For 6 point defects in crystals that contain nitrogen, the table gives gap between filled and empty levels and maximum atomic spin moment. Everything in it was computed with PBEsol in SIESTA. For the geometries, I used structures that had already been relaxed with HSE06, a different method.

| crystal | crystal structure | defect | gap between filled and empty levels (eV) | max. spin moment of an atom (μB) |
|---|---|---|---|---|
| Si3Sn3N8 | C2 | Sn vacancy (site 2 of 2), cell of 27 atoms | 0.00 | 0.663 |
| Ge3N4 | P6_3/m | Cu-doped, cell of 42 atoms | 0.00 | 0.721 |
| AgCSN | Pnnm | Sb-doped, cell of 64 atoms | 0.13 | 0.393 |
| MgSiN2 | Pna2_1 | Se-doped, cell of 32 atoms | 0.40 | 0.369 |
| HC2N3 | Cmc2_1 | N interstitial, cell of 49 atoms | 0.43 | 0.538 |
| Si2N2O | Cmc2_1 | H-doped, cell of 60 atoms | 0.79 | 0.221 |

Broadly, the crystals with a larger gap between filled and empty levels are the ones with a smaller maximum atomic spin moment, though there are exceptions. One exception is the N interstitial in HC2N3 compared with Sb-doped AgCSN: the gap between filled and empty levels of the N interstitial in HC2N3 is larger (0.43 eV against 0.13 eV), but its maximum atomic spin moment is larger, at 0.538 μB against 0.393 μB.